Calculations with PET-MAD-S 1.6 in UPET 0.3.1 provide the surface energy and mean nearest-neighbour distance of 19 films that contain molybdenum, which are given in the table below.

| crystal | crystal structure | film | surface energy (J/m²) | mean nearest-neighbour distance (Å) |
|---|---|---|---|---|
| TaMoO4(001) | P2_1/c | 5.0 Å | 1.433 | 1.913 |
| MoC(110) | zinc blende | 14.8 Å | 1.563 | 2.000 |
| Ti3MoN2(100) | Imm2 | 6.3 Å | 2.236 | 2.023 |
| TiMoN2(11-20) | P-6m2 | 8.7 Å | 2.287 | 2.047 |
| Ti4MoN5(100) | C2/m | 17.2 Å | 2.809 | 2.049 |
| Mo2P2O(0001) | R-3m | 12.4 Å | 0.942 | 2.073 |
| HfMoN2(11-20) | P-6m2 | 5.9 Å | 2.538 | 2.092 |
| WMoN2(100) | Pnnm | 4.9 Å | 1.985 | 2.093 |
| TiMoSi2(100) | Pmn2_1 | 5.9 Å | 1.935 | 2.441 |
| WMoSi4(110) | Cmme | 7.8 Å | 2.521 | 2.455 |
| ReMoTe2S2(110) | Imm2 | 15.3 Å | 0.565 | 2.475 |
| TiMo2Si6(001) | C222 | 12.9 Å | 2.014 | 2.509 |
| HfMoP(10-10) | P-62m | 17.8 Å | 2.361 | 2.555 |
| WMo2(10-10) | CdI2 type | 7.7 Å | 3.361 | 2.570 |
| Nb2W2Mo(100) | C2/m | 12.9 Å | 2.847 | 2.644 |
| NbMo(100) | Cmmm | 6.5 Å | 2.999 | 2.658 |
| Nb3Mo4(100) | C2/m | 10.1 Å | 3.041 | 2.670 |
| Nb2WMo2(10-11) | R-3m | 11.3 Å | 3.084 | 2.679 |
| W3Mo(010) | Cmmm | 6.7 Å | 3.391 | 2.681 |

The mean nearest-neighbour distance is largest for W3Mo(010), at 2.681 Å, and smallest for TaMoO4(001), at 1.913 Å. In general, a higher surface energy goes together with a larger mean nearest-neighbour distance. Ti3MoN2(100) and ReMoTe2S2(110) form an exception: with surface energy values of 2.236 J/m² and 0.565 J/m², the mean nearest-neighbour distance of Ti3MoN2(100) (2.023 Å) is smaller than that of ReMoTe2S2(110) (2.475 Å). Likewise, Ti4MoN5(100) has a higher surface energy than TiMo2Si6(001), 2.809 J/m² as opposed to 2.014 J/m², but its mean nearest-neighbour distance of 2.049 Å is smaller than that of TiMo2Si6(001), which is 2.509 Å.